## Computed mean nearest-neighbour distance and density, crystals of three elements

Calculations with MS2 in VASP gave the mean nearest-neighbour distance and density of the 12 crystals of three elements in this table. The mean atomic mass is not a calculated result. It follows from the formula.

```
crystal,mean atomic mass (u),mean nearest-neighbour distance (Å),density (g/cm³)
HgCdSe2 (P3m1),117.74,2.6582,6.740
In4AsP3 (P-43m),78.39,2.5713,4.940
GaInAs2 (P-4m2),83.60,2.5125,5.468
TiWSi4 (F222),57.34,2.4966,6.995
ZrHfNi6 (P-6m2),77.73,2.4834,10.356
BaNbO3 (cubic perovskite),55.65,2.2305,6.608
ZrWN2 (P-6),75.77,2.1224,10.867
ZrGeO4 (Pmn2_1),37.98,1.9515,5.633
TiGe3O8 (Immm),32.81,1.9047,5.552
MgTiO3 (P4mm),24.03,1.8890,3.242
YVO4 (I4_1/amd),33.97,1.8179,4.213
AlBN2 (R3m),16.45,1.6414,3.348
```

As a tendency, the mean nearest-neighbour distance is larger where the mean atomic mass is higher. Compare GaInAs2 and In4AsP3: GaInAs2 has the higher mean atomic mass (83.60 u, 78.39 u), but the smaller mean nearest-neighbour distance (2.5125 Å, 2.5713 Å). HgCdSe2 has the largest mean nearest-neighbour distance in the table, 2.6582 Å. AlBN2 has the smallest mean nearest-neighbour distance, 1.6414 Å.